Below, 14 point defects in crystals that contain tantalum are listed together with their distance to the site's neighbours and change in volume per atom, which were obtained from PBEsol calculations in Quantum ESPRESSO.

| crystal | crystal structure | defect | mean distance to neighbours (Å) | change in volume (%) |
|---|---|---|---|---|
| YTaO4 | C2/c | 25% Mo | 1.8776 | -0.20 |
| Ta2O5 | C2/m | F-doped, cell of 28 atoms | 2.0497 | -1.90 |
| ZrTa3C4 | C2/m | 16.7% W | 2.2231 | -0.93 |
| TaNb4N5 | Cm | 20% O | 2.2362 | 0.50 |
| Ta3CrMo2N6 | P3m1 | 5.56% O | 2.2373 | 0.16 |
| TaNbIn2N4 | P-6m2 | 25% C | 2.2376 | 2.22 |
| TiTa2C3 | P-3m1 | P-doped, cell of 24 atoms | 2.3600 | 3.70 |
| Zr3Ta4C7 | C2/m | 14.3% P | 2.4697 | 6.18 |
| Ta2AsP | Imm2 | 25% Nb | 2.5619 | 0.22 |
| TaNbP2 | Imm2 | Zr-doped, cell of 36 atoms | 2.5675 | 0.91 |
| TaNbAs2 | Imm2 | 20% Zr | 2.6519 | 1.35 |
| ScTaPb2O6 | Pmm2 | 8.33% Cl | 2.7147 | 11.39 |
| TiTaSi4 | P2/c | 25% Zr | 2.7228 | 2.14 |
| Ti2TaNbRu4 | P4/mmm | 25% Hf | 2.7354 | 1.89 |

The smallest distance to the site's neighbours was calculated for YTaO4 with 25% Mo and the largest for Ti2TaNbRu4 with 25% Hf, with values of 1.8776 Å and 2.7354 Å respectively. Crystals with a larger change in volume per atom tend to have a larger distance to the site's neighbours as well. An exception is found in TaNbIn2N4 with 25% C and Zr-doped TaNbP2: the change in volume per atom of TaNbIn2N4 with 25% C is larger (2.22 % against 0.91 %), yet its distance to the site's neighbours is smaller (2.2376 Å against 2.5675 Å). The mean distance to the site's neighbours is 2.6061 Å for the 3 crystals that contain titanium and 2.3479 Å for all others.